**Calculated surface energy and work function of films with (010) faces**

Calculations with PBEsol in GPAW 26.7.0 gave the surface energy and work function of 18 films with (010) faces, which are listed in the table.

\begin{tabular}{lrrrr}
\hline
crystal & crystal structure & film & surface energy (J/m²) & work function (eV) \\
\hline
HfTaCrN3(010) & Imm2 & 6.5 Å & 1.392 & 3.227 \\
Ni2SiGe(010) & Pmc2\_1 & 17.0 Å & 2.281 & 4.433 \\
CdCuGe(010) & Ima2 & 9.5 Å & 1.020 & 4.120 \\
VCrAs2(010) & Pmc2\_1 & 12.3 Å & 2.456 & 3.450 \\
Pd2SiGe(010) & P2\_1/m & 7.0 Å & 1.455 & 4.595 \\
HfNb2CN2(010) & Imm2 & 6.6 Å & 1.723 & 2.936 \\
NiPtSi2(010) & Pmn2\_1 & 10.7 Å & 2.014 & 4.926 \\
TiNbO4(010) & Cmmm & 13.5 Å & 0.572 & 4.373 \\
AgW3(010) & Cmmm & 4.4 Å & 2.505 & 4.613 \\
MgAgN(010) & Pnma & 5.4 Å & 1.267 & 4.398 \\
Y2Mn2AlSb(010) & Amm2 & 3.9 Å & 1.417 & 3.546 \\
CuAuSn2(010) & Imm2 & 5.2 Å & 1.128 & 4.446 \\
NbW2MoSi8(010) & Cmmm & 4.0 Å & 2.532 & 4.460 \\
Mo2C(010) & Pbcn & 9.0 Å & 3.378 & 4.226 \\
Lu3NiPt2Bi3(010) & Imm2 & 6.9 Å & 1.238 & 3.961 \\
Si3Sn2C(010) & Imm2 & 17.7 Å & 1.136 & 4.440 \\
NiIrGe2(010) & P2\_1/m & 5.4 Å & 1.804 & 4.798 \\
Ga3SbAs2(010) & Imm2 & 6.2 Å & 0.692 & 4.734 \\
\hline
\end{tabular}

NiPtSi2(010) had the largest work function, at 4.926 eV, and HfNb2CN2(010) the smallest, at 2.936 eV. In this set, the surface energy did not follow the work function in any clear way. Averaged over the 3 crystals that contain nitrogen, the work function was 3.520 eV, against 4.341 eV for the rest.